**Calculated ionisation energy, electron affinity and band gap, films that contain germanium**

This table holds ionisation energy, electron affinity and band gap of 12 films that contain germanium. None of it is measured. I calculated everything with HSE06@PBE in GPAW 26.7.0. I relaxed all crystal structures with PBE before these calculations.

```json
[
  {"crystal": "SiGeO4(110)", "crystal structure": "I4_1md", "film": "4.4 Å", "ionisation energy (eV)": 10.05, "electron affinity (eV)": 5.2, "band gap (eV)": 4.818},
  {"crystal": "BaGeF6(11-20)", "crystal structure": "R-3m", "film": "3.7 Å", "ionisation energy (eV)": 10.62, "electron affinity (eV)": 2.5, "band gap (eV)": 8.152},
  {"crystal": "Sr3Cd3Ge3Te8S4(100)", "crystal structure": "–", "film": "13 Å, S at the surface", "ionisation energy (eV)": 5.72, "electron affinity (eV)": 4.4, "band gap (eV)": 1.338},
  {"crystal": "GeSn2Te2Se(11-20)", "crystal structure": "P3m1", "film": "6.5 Å", "ionisation energy (eV)": 4.90, "electron affinity (eV)": 4.0, "band gap (eV)": 0.900},
  {"crystal": "SiGe(110)", "crystal structure": "zinc blende", "film": "7.9 Å, H-capped", "ionisation energy (eV)": 4.95, "electron affinity (eV)": 3.1, "band gap (eV)": 1.871},
  {"crystal": "NaGe2N3(110)", "crystal structure": "Cmc2_1", "film": "15.1 Å", "ionisation energy (eV)": 5.54, "electron affinity (eV)": 2.3, "band gap (eV)": 3.200},
  {"crystal": "MgGeO3(001)", "crystal structure": "C2/c", "film": "7.7 Å", "ionisation energy (eV)": 7.80, "electron affinity (eV)": 4.3, "band gap (eV)": 3.523},
  {"crystal": "LiGeBO4(100)", "crystal structure": "I-4", "film": "6.8 Å", "ionisation energy (eV)": 8.48, "electron affinity (eV)": 3.4, "band gap (eV)": 5.070},
  {"crystal": "Ga2SiGeO7(010)", "crystal structure": "Cm", "film": "4.1 Å", "ionisation energy (eV)": 7.49, "electron affinity (eV)": 5.4, "band gap (eV)": 2.126},
  {"crystal": "MgGeP2(110)", "crystal structure": "I-42d", "film": "8.2 Å", "ionisation energy (eV)": 5.90, "electron affinity (eV)": 4.1, "band gap (eV)": 1.759},
  {"crystal": "In2Ge2O7(110)", "crystal structure": "C2/m", "film": "16.0 Å", "ionisation energy (eV)": 8.78, "electron affinity (eV)": 5.6, "band gap (eV)": 3.179},
  {"crystal": "Si3Ge(010)", "crystal structure": "Imm2", "film": "19.3 Å, H-capped", "ionisation energy (eV)": 4.72, "electron affinity (eV)": 3.7, "band gap (eV)": 1.038}
]
```

The band gap is largest for BaGeF6(11-20), with 8.152 eV, and smallest for GeSn2Te2Se(11-20), with 0.900 eV. Where the band gap is larger, the ionisation energy is mostly higher as well. SiGe(110) and Sr3Cd3Ge3Te8S4(100) go against this. SiGe(110) has the larger band gap (1.871 eV against 1.338 eV), yet its ionisation energy is lower: 4.95 eV against 5.72 eV. For NaGe2N3(110) and In2Ge2O7(110) the band gap is almost equal (3.200 eV, 3.179 eV). Their ionisation energies differ clearly, 5.54 eV and 8.78 eV.